In the table below are the maximum zone-centre phonon frequency without LO shift, minimum optical phonon frequency and Fermi velocity of 10 crystals that contain silicon. These values were not taken from elsewhere but calculated by us with r2SCAN in VASP.

```
crystal     structure  max. phonon at Γ, no LO shift (cm⁻¹)  min. optical phonon at Γ (cm⁻¹)  mean Fermi velocity (×10⁵ m/s)
Si3Ge            R-3m                                 524.9                             58.2                           8.815
Si3Sn            R-3m                                 499.5                             13.8                           8.442
SrSi2       CdI2 type                                 416.6                            152.4                           6.462
BaSi2       CdI2 type                                 402.6                            138.6                           5.723
PtIrSi   half-Heusler                                 367.4                            189.4                          11.154
CoSi2        fluorite                                 350.6                            339.3                           7.912
HfSi             Cmmm                                 319.4                             93.9                           5.420
PtSi2        fluorite                                 302.1                            256.8                           7.134
Mo3Si           Fm-3m                                 300.4                            171.6                           4.850
IrMoSi   half-Heusler                                 291.2                            246.0                           3.925
```

Looking across the table, the Fermi velocity and the maximum zone-centre phonon frequency without LO shift mostly move together, so that a higher Fermi velocity usually comes with a higher maximum zone-centre phonon frequency without LO shift. The comparison between PtIrSi and Si3Sn runs the other way. Although the Fermi velocity of PtIrSi is higher, at 11.154 ×10⁵ m/s against 8.442 ×10⁵ m/s, its maximum zone-centre phonon frequency without LO shift is lower, at 367.4 cm⁻¹ against 499.5 cm⁻¹.